## Calculated entropy at 298 K, elastic constant C12, Grüneisen parameter and heat capacity at 300 K of crystals that contain thallium

This table contains 11 crystals that contain thallium. For each, the entropy at 298 K, elastic constant C12, Grüneisen parameter and heat capacity at 300 K were calculated with PET-OMAD-S in UPET 0.3.1.

| crystal | structure | entropy at 298 K (J/(K·mol of atoms)) | C12 (GPa) | Grüneisen parameter at 300 K | isobaric heat capacity at 300 K (J/(K·mol of atoms)) |
|---|---|---|---|---|---|
| LaTl3 | Cu3Au type | 56 | 38 | 2.38 | 26.02 |
| TlBr | rock salt | 62 | 8 | 1.73 | 26.01 |
| YTlSe2 | R-3m | 46 | 23 | 1.97 | 25.28 |
| TlBiS2 | R-3m | 45 | 24 | 2.03 | 25.18 |
| Tl2CdTe4 | I-4 | 51 | 19 | 0.55 | 24.59 |
| TlCu2S2 | I4/mmm | 41 | 32 | 1.66 | 24.56 |
| Ca3TlN | Pm-3m | 35 | 35 | 1.09 | 23.61 |
| Li2MgTl | Heusler | 33 | 27 | 1.56 | 23.58 |
| LiTlSe2 | I-42d | 39 | 24 | 0.33 | 23.24 |
| NaTlO2 | R-3m | 27 | 70 | 1.71 | 22.80 |
| Sc3TlC | Pm-3m | 28 | 42 | 1.18 | 22.04 |

In most cases, a higher entropy at 298 K goes with a lower elastic constant C12. Compared with LiTlSe2, LaTl3 has a higher entropy at 298 K (56 J/(K·mol of atoms) against 39 J/(K·mol of atoms)) but an elastic constant C12 that is higher (38 GPa against 24 GPa). This pair runs against the tendency. The elastic constant C12 ranges from 8 GPa for TlBr to 70 GPa for NaTlO2.